## Overview of density and volume per atom in crystals that contain tellurium

For 7 crystals that contain tellurium, the table gives the density and volume per atom calculated with vdW-DF-cx in SIESTA 5.4.2. The column for mean atomic mass is derived from the formula alone.

```
crystal    structure  density (g/cm³)  mean atomic mass (u)  volume per atom (Å³)
Bi3SbTe6         R3m             7.33                   151                 34.33
PtWTe2Se2         Pm             9.25                   132                 23.69
La2TeI2         R-3m             5.84                   132                 37.51
InTe            C2/m             6.45                   121                 31.19
HfNbTe3S        P3m1             7.28                   114                 26.10
NiTe       NiAs type             8.38                    93                 18.46
TiMoTe2S2      P-6m2             5.98                    77                 21.43
```

Mean atomic mass and volume per atom tend to rise together here: a larger volume per atom mostly comes with a higher mean atomic mass. Against the tendency, InTe has a larger volume per atom than PtWTe2Se2 (31.19 Å³ against 23.69 Å³) and still a mean atomic mass that is lower, 121 u against 132 u. With 37.51 Å³, La2TeI2 has the largest volume per atom listed, while NiTe has the smallest at 18.46 Å³.